## Formation energy, density of states near the Fermi level and mean nearest-neighbour distance of crystals that contain selenium

Here we compare 10 crystals that contain selenium. For each, the table gives the formation energy, density of states near the Fermi level and mean nearest-neighbour distance. These were calculated with PBEsol, using VASP.

```
crystal              formation energy (eV/atom)  DOS within 0.2 eV of the Fermi level (states/eV per atom)  mean nearest-neighbour distance (Å)
SrCaSn2Se6 (P4/mmm)                       -0.63                                                       0.46                                2.818
Cd2SnTeSe2 (P-3m1)                        -0.40                                                       0.13                                2.896
KLaTi2Se6 (P4/mmm)                        -1.23                                                       0.33                                2.659
FeBiSe3 (R3m)                             -0.05                                                       0.82                                2.453
CuSe2 (Pnnm)                              -0.12                                                       0.48                                2.417
V2SeS (Pmmn)                              -0.85                                                       0.87                                2.348
Mg2CdSnSe4 (P4/mmm)                       -0.81                                                       0.11                                2.770
VAgSeO (Pmm2)                             -0.78                                                       0.47                                2.115
Mg2ZnHgSe4 (P4mm)                         -0.72                                                       0.12                                2.628
TiTaSe4 (Cmmm)                            -0.81                                                       0.52                                2.498
```

The highest density of states near the Fermi level in the table is that of V2SeS. The lowest is that of Mg2CdSnSe4. Crystals with a higher density of states near the Fermi level mostly have a smaller mean nearest-neighbour distance. This is a tendency, not a strict rule. One exception is SrCaSn2Se6 against Mg2ZnHgSe4. SrCaSn2Se6 has the higher density of states near the Fermi level (0.46 states/eV per atom against 0.12 states/eV per atom). Yet its mean nearest-neighbour distance is larger: 2.818 Å against 2.628 Å. FeBiSe3 and VAgSeO give another counterexample. Here FeBiSe3 has a higher density of states near the Fermi level than VAgSeO, at 0.82 states/eV per atom versus 0.47 states/eV per atom. But the mean nearest-neighbour distance of FeBiSe3 is larger, at 2.453 Å versus 2.115 Å.